For 13 crystals that contain sulfur, the band gap, volume per atom and elastic constant C11 were calculated in the unnamed code with r2SCAN. The results are tabulated here.

```
crystal            band gap (eV)  volume per atom (Å³)  C11 (GPa)
HfSiS (P4/nmm)              0.00                16.623     271.25
CaCu2S2 (I4/mmm)            1.35                16.681     160.45
Ga2S3 (R-3c)                1.06                18.183     160.31
SnS (rock salt)             0.00                24.457     143.51
Cu2PbS2 (I4/mmm)            0.33                17.900     136.22
In2S3 (R-3c)                1.01                22.304     131.73
Ge3SeS2 (P-3m1)             0.00                20.462     129.35
Cd3SeS2 (P-3m1)             0.29                21.155     126.24
Zn5CdS6 (P3m1)              2.18                20.478     114.86
GaInS2 (P4/mmm)             0.00                20.222     107.26
MgCdS2 (P-4m2)              2.63                23.980      92.45
HgS (zinc blende)           0.00                26.051      68.27
PbS (zinc blende)           0.95                35.964      39.78
```

Of all entries, HfSiS shows the highest elastic constant C11 (271.25 GPa) and PbS the lowest elastic constant C11 (39.78 GPa). Where the elastic constant C11 is higher, the volume per atom is usually smaller. Compare SnS and GaInS2: elastic constant C11 143.51 GPa against 107.26 GPa, volume per atom 24.457 Å³ against 20.222 Å³. Despite the higher elastic constant C11, SnS has the larger volume per atom.